This table lists net spin moment per atom and Fermi velocity for 14 crystals that contain cadmium, all calculated with PBEsol in FLEUR.

```
crystal            net moment per atom (μB)  mean Fermi velocity (×10⁵ m/s)
CdCoIrSi (P4mm)                       0.038                             3.9
PrCdHg2 (Heusler)                     0.573                             1.3
PrTl2Cd (Heusler)                     0.580                             1.5
ErYInCd (F-43m)                       0.603                             0.6
ErYCdAg (F-43m)                       0.603                             0.7
ErYCdHg (F-43m)                       0.609                             0.7
ErYZnCd (F-43m)                       0.620                             0.7
CdFeNiPb (P4mm)                       0.653                             2.7
MnCd2 (P4/mmm)                        1.125                             5.1
Mn2CdCo (F-43m)                       1.809                             1.5
NdCd (CsCl type)                      1.883                             0.5
TbCdAs (P-6m2)                        1.952                             0.3
SmCd (CsCl type)                      2.977                             0.8
GdCd (CsCl type)                      3.792                             3.0
```

The largest net spin moment per atom in the table belongs to GdCd, at 3.792 μB, and the smallest to CdCoIrSi, at 0.038 μB. There's no obvious trend connecting Fermi velocity with net spin moment per atom in these data.